The following table holds results for 12 crystals of space group P4/mmm that contain oxygen, namely their mean nearest-neighbour distance, formation energy and density. These were computed with SevenNet-l3i5 in SevenNet. No calculation is involved in the mean atomic mass, which is obtained from the formula. Calculations of this kind do not show whether all of these crystals can be made, and some of them exist only on paper.

| crystal | mean nearest-neighbour distance (Å) | formation energy (eV/atom) | density (g/cm³) | mean atomic mass (u) |
|---|---|---|---|---|
| Ca2TiSiO6 | 1.980 | -2.963 | 3.975 | 25 |
| SrTi2SnO6 | 2.136 | -2.662 | 5.363 | 40 |
| CaZr2SnO6 | 2.253 | -2.659 | 4.975 | 44 |
| BaSrTiSnO6 | 2.170 | -2.645 | 6.006 | 49 |
| Sr2LaNbO6 | 2.274 | -2.677 | 5.087 | 50 |
| Ba2ScNbO6 | 2.201 | -3.018 | 5.794 | 51 |
| HfGe2SnO6 | 2.164 | -1.545 | 6.671 | 54 |
| TiAl2Bi3O9 | 2.051 | -2.027 | 8.508 | 58 |
| TiPbSO2 | 2.247 | -1.723 | 6.776 | 64 |
| ZrTiPb2O6 | 2.167 | -2.318 | 7.817 | 65 |
| Ba2SnPbO6 | 2.282 | -1.929 | 7.397 | 70 |
| NbPb2BiO6 | 2.253 | -1.423 | 8.647 | 81 |

Across most of the table, the crystals with a higher formation energy are also the ones with a higher density. One exception is CaZr2SnO6 compared with Ba2ScNbO6: its formation energy is higher, -2.659 eV/atom against -3.018 eV/atom, but its density of 4.975 g/cm³ is lower than the 5.794 g/cm³ of Ba2ScNbO6.

At -1.423 eV/atom, the formation energy of NbPb2BiO6 is the highest in this set, while Ba2ScNbO6 has the lowest formation energy, -3.018 eV/atom. The 4 crystals that contain lead have a mean formation energy of -1.848 eV/atom, against -2.524 eV/atom for the rest.